### Crystals of space group R-3m: formation energy, mean nearest-neighbour distance and density

14 crystals of space group R-3m with their formation energy, mean nearest-neighbour distance and density, calculated with PET-OMat-S in UPET. Mean atomic mass follows from the formula, not from the calculations.

| crystal | formation energy (eV/atom) | mean atomic mass (u) | mean nearest-neighbour distance (Å) | density (g/cm³) |
|---|---|---|---|---|
| SrP2C | −0.1207 | 40.4 | 2.021 | 2.14 |
| TaNbC2 | −0.5826 | 74.5 | 2.237 | 10.91 |
| ZnP3 | 0.0280 | 39.6 | 2.263 | 3.74 |
| CoRuSi4 | −0.3519 | 45.4 | 2.331 | 5.37 |
| AlFe6Si | −0.2520 | 48.8 | 2.412 | 7.19 |
| ZrHfS4 | −1.2689 | 66.3 | 2.562 | 5.70 |
| Al3Cu | −0.0651 | 36.1 | 2.633 | 3.99 |
| Ce2Zn17 | −0.2366 | 73.2 | 2.660 | 7.35 |
| PdRh | 0.0232 | 104.7 | 2.697 | 11.86 |
| PtIr | 0.0786 | 193.7 | 2.762 | 21.41 |
| AgSbS2 | −0.1446 | 73.4 | 2.783 | 5.66 |
| HgSbS2 | −0.0770 | 96.6 | 2.835 | 6.72 |
| AgSbSe2 | −0.1791 | 96.9 | 2.880 | 6.65 |
| AgSbTe2 | −0.0931 | 121.2 | 3.033 | 7.03 |

Of all entries, AgSbTe2 has the largest mean nearest-neighbour distance and SrP2C the smallest mean nearest-neighbour distance, with 3.033 Å and 2.021 Å. Where mean atomic mass is higher, mean nearest-neighbour distance is mostly larger as well. For TaNbC2 the mean atomic mass is higher than for Al3Cu (74.5 u, 36.1 u), but the mean nearest-neighbour distance is smaller (2.237 Å, 2.633 Å). The tendency also fails for PtIr and AgSbSe2: with a higher mean atomic mass than AgSbSe2 (193.7 u against 96.9 u), PtIr still has a smaller mean nearest-neighbour distance (2.762 Å against 2.880 Å).